### Computed ionisation energy and minimum direct gap for films with (11-20) faces

We consider 11 films with (11-20) faces. Their ionisation energy and minimum direct gap were calculated at the PBE0@PBE level with GPAW 26.7.0 and are listed in the table. The calculations start from structures that had been relaxed with PBEsol.

```
crystal,crystal structure,film,ionisation energy (eV),minimum direct gap (eV)
Cd2PI(11-20),P3m1,6.5 Å,6.186,3.0
LiTaO3(11-20),R3c,10.3 Å,8.393,6.1
GaN(11-20),wurtzite,4.8 Å,6.837,3.3
Si(11-20),P6_3/mmc,"7.7 Å, H-capped",5.630,3.3
SnPbSeS(11-20),R3m,8.4 Å,5.067,2.2
CdZnS2(11-20),P3m1,5.9 Å,7.222,4.1
Al2GaP3(11-20),P3m1,7.7 Å,6.431,2.9
NaTaO3(11-20),R3c,11.0 Å,8.105,5.5
MgZnO2(11-20),P3m1,9.8 Å,7.617,4.6
AlP(11-20),wurtzite,3.9 Å,6.860,3.9
ZnSe(11-20),wurtzite,6.0 Å,6.985,4.1
```

The ionisation energy and the minimum direct gap broadly rise together: a higher ionisation energy usually goes with a larger minimum direct gap. Al2GaP3(11-20) runs against this trend. Its ionisation energy is higher than that of Si(11-20) (6.431 eV against 5.630 eV), yet its minimum direct gap is smaller (2.9 eV against 3.3 eV). The largest minimum direct gap in the table belongs to LiTaO3(11-20) (6.1 eV), and the smallest to SnPbSeS(11-20) (2.2 eV).